# Single layers and their ionisation energy and electron affinity

Calculated values of ionisation energy and electron affinity are reported here for 7 single layers. They were obtained with CP2K at the PBE level. The structures employed here were taken from earlier relaxations performed with LDA.

```
crystal     ionisation energy (eV)  electron affinity (eV)
ZrHf4S10                     6.378                     5.2
SnSeS                        6.138                     5.2
Sn2Se3S                      6.063                     5.3
HfSeS                        5.893                     5.1
Zr2Se3S                      5.609                     5.2
Sb8TeSe6S5                   5.236                     4.6
Sb2Te3                       4.678                     3.9
```

In most cases, a crystal whose ionisation energy is higher also has an electron affinity that is larger. ZrHf4S10 and Sn2Se3S provide a counterexample. The ionisation energy of ZrHf4S10 is higher (6.378 eV against 6.063 eV), but the electron affinity of ZrHf4S10 is smaller (5.2 eV against 5.3 eV).